**Band gaps of crystals of space group Pmc2_1: calculated values**

Listed below are 10 crystals of space group Pmc2_1 with their band gaps, calculated in GPAW at the r2SCAN+D3(BJ) level. Structural relaxation was done in advance, with PBEsol. The column of mean atomic mass is derived from the formula alone.

```
crystal,mean atomic mass (u),band gap (eV)
AlBN2,16,4.7
GaAlN2,31,3.7
GaAlP2,40,1.7
Al2AsP,40,2.0
InAlN2,42,1.8
AlGaAsP,51,1.7
Ga2AsN,57,0.0
GaAlAs2,62,1.5
GaInAsN,68,0.0
In2AsN,80,0.0
```

Ordering the crystals by band gap shows that the mean atomic mass is generally lower where the band gap is larger. Compared with GaAlP2, InAlN2 has a larger band gap (1.8 eV against 1.7 eV) but a mean atomic mass that is higher (42 u against 40 u). This pair runs against the tendency.

The 7 crystals that contain aluminium have a mean band gap of 2.4 eV, the others a mean of 0.0 eV. The series GaAlN2 3.7 eV, GaAlP2 1.7 eV, GaAlAs2 1.5 eV varies a single element down its group. Each step lowers the band gap.